**Computed minimum optical phonon frequency, Young's modulus and bulk modulus of crystals that contain mercury**

Using VASP 6.6.1 with PBEsol, we computed the minimum optical phonon frequency, Young's modulus and bulk modulus of 13 crystals that contain mercury. The results are listed in the table.

```
crystal      structure  min. optical phonon at Γ (cm⁻¹)  Young's modulus (GPa)  bulk modulus (GPa)
KHgSe             C2/m                            45.42                  24.56                  26
NaHgSb        P6_3/mmc                           -56.66                  33.82                  28
ZnCd2HgTe4       P-4m2                            22.39                  42.72                  44
HgSe          wurtzite                            20.33                  38.44                  51
Hg2SeS             R3m                            21.95                  40.75                  55
BeCd2HgSe4        Pmm2                            25.64                  52.37                  56
MgHg2SeS2        I-4m2                            19.00                  42.93                  56
Cd5HgSe3S3        P3m1                            17.15                  43.89                  56
Cu2HgSiTe3S         Cm                            31.11                  62.39                  59
Mg2ZnHgS4           Cm                            35.50                  53.01                  62
Zn2CdHgS4         P3m1                            29.06                  61.36                  67
Cu2HgSiS4        I-42m                            44.25                  81.00                  85
Mg6HgO7         I4/mmm                          -133.73                 192.93                 143
```

I found that a higher bulk modulus usually went together with a higher Young's modulus. This did not hold for HgSe and ZnCd2HgTe4. The bulk modulus of HgSe was higher, 51 GPa against 44 GPa, yet its Young's modulus was lower, 38.44 GPa against 42.72 GPa. The highest bulk modulus in the table was found for Mg6HgO7, at 143 GPa, while the lowest bulk modulus was that of KHgSe, at 26 GPa. Splitting the table into the 3 crystals that contain magnesium and the rest gave a mean bulk modulus of 87 GPa for the first group and 53 GPa for the second. In the table of phonon frequencies, a negative value stood for an imaginary frequency, which meant that the structure was not stable in this form.